Crystals that contain gallium compared by lattice thermal conductivity at 300 K and band gap

Calculated with PBEsol in VASP, the lattice thermal conductivity at 300 K and band gap of 6 crystals that contain gallium are collected in the table below.

```
crystal    structure  lattice thermal conductivity at 300 K (W/(m K))  band gap (eV)
GaInN2           R3m                                               71           0.18
Al2GaN3       I4/mmm                                               27           2.54
Zn2GaCuS4      I-42m                                               20           1.30
GaSb            R-3m                                               18           0.00
Ga4BiP3        P-43m                                               15           0.00
Ga3InSb4       P-43m                                               14           0.00
```

Crystals with a larger band gap mostly have a higher lattice thermal conductivity at 300 K as well, though not in every case. Compare Al2GaN3 with GaInN2. The band gap of Al2GaN3 is larger (2.54 eV against 0.18 eV), yet its lattice thermal conductivity at 300 K (27 W/(m K)) is lower than that of GaInN2 (71 W/(m K)).